For 6 crystals that contain nitrogen, the following table gives the band gap and effective hole mass as calculated with PBE+D3(BJ) in SIESTA. Before these calculations, the crystal structures are relaxed with PBE. The mean atomic mass is given by the formula and is not a calculated result.

```
crystal     structure  band gap (eV)  hole mass (mₑ)  mean atomic mass (u)
Zn2GeSnN4          Pc           0.96             0.3                 47.27
InAlN2         Pmn2_1           1.07             0.4                 42.45
Si3Ge3N8         R-3m           1.54             0.6                 29.59
Si2Ge3SnN8       R-3m           1.19             0.7                 36.06
SiGe5N8          R-3m           2.07             0.8                 35.95
Si2GeN4            Pm           3.43             1.2                 26.40
```

The effective hole mass is largest for Si2GeN4, at 1.2 mₑ, and smallest for Zn2GeSnN4, at 0.3 mₑ. The effective hole mass and the band gap largely go together: a larger effective hole mass usually comes with a larger band gap. Si2Ge3SnN8 and Si3Ge3N8 go against this tendency: Si2Ge3SnN8 has the larger effective hole mass (0.7 mₑ against 0.6 mₑ), yet its band gap is smaller (1.19 eV against 1.54 eV). As is usual for PBE+D3(BJ), the calculated band gaps fall short of measured ones.